The table lists 9 films that contain selenium with their electron affinity and band gap. We calculate all values with PBE in SIESTA 5.4.2. The geometries are those relaxed with PBEsol, not with the method used for the values.

| crystal | crystal structure | film | electron affinity (eV) | band gap (eV) |
|---|---|---|---|---|
| PdTeSe(11-20) | P3m1 | 3.9 Å | 4.071 | 0.19 |
| Ba2Bi2Se3O2(010) | C2/m | 8.3 Å | 2.667 | 1.54 |
| LiAsSe2(010) | Cc | 8.1 Å | 4.481 | 0.75 |
| ScTlSe2(11-20) | R-3m | 3.9 Å | 3.333 | 2.06 |
| Ge4Te2SeS(010) | Cm | 10.0 Å | 3.996 | 0.68 |
| LiGaSeS(100) | Pmn2_1 | 5.8 Å | 3.738 | 1.95 |
| Bi2SeO2(101) | I4/mmm | 3.7 Å | 3.307 | 1.66 |
| Pb5Te4Se(11-20) | R-3m | 4.5 Å | 3.358 | 1.23 |
| SnSe(110) | rock salt | 4.2 Å | 3.493 | 1.19 |

The band gap and the electron affinity tend to move in opposite directions. A larger band gap usually goes with a smaller electron affinity. An exception is ScTlSe2(11-20) against Ba2Bi2Se3O2(010). Its band gap is larger (2.06 eV against 1.54 eV), yet its electron affinity is larger (3.333 eV against 2.667 eV). LiGaSeS(100) and Pb5Te4Se(11-20) give one more counterexample. Here LiGaSeS(100) has the larger band gap: 1.95 eV versus 1.23 eV. But the electron affinity of LiGaSeS(100) is 3.738 eV, and that value is larger than the 3.358 eV of Pb5Te4Se(11-20). Ba2Bi2Se3O2(010) shows the smallest electron affinity, 2.667 eV. LiAsSe2(010) shows the largest, 4.481 eV.